The table below lists the band gap and energy above the bulk of 17 sheets that contain indium, all calculated with r2SCAN+D3(BJ) in VASP.

```
crystal               form  band gap (eV)  energy above the bulk (J/m²)
In3Se2S       single layer           2.10                         0.256
Ga3In3TeSe5   single layer           2.06                         0.257
GaIn3Se2S2    single layer           2.04                         0.253
GaIn5Se4S2    single layer           1.96                         0.254
AlIn3Se4          2 layers           1.86                         0.358
InSb2S4Cl         2 layers           1.85                         0.458
Ga3In3Se4S2       2 layers           1.71                         0.259
Ga2InTeSe2    single layer           1.65                         0.250
Ga3In3Te4Se2  single layer           1.61                         0.228
GaIn3Se4          2 layers           1.46                         0.261
Ga3In3Te2Se4      2 layers           1.41                         0.253
In6Te2Se3S        2 layers           1.40                         0.225
In4TeSe2S         2 layers           1.40                         0.245
GaInTeSe          3 layers           1.01                         0.280
Zn2In2S5          2 layers           0.00                         0.925
In2Te3            2 layers           0.00                         0.359
GaIn2SeS3     single layer           0.00                         0.287
```

No clear relation between the band gap and the energy above the bulk is apparent in this table. Averaged over the 14 crystals that contain selenium, the band gap is 1.55 eV, compared with 0.62 eV for the others.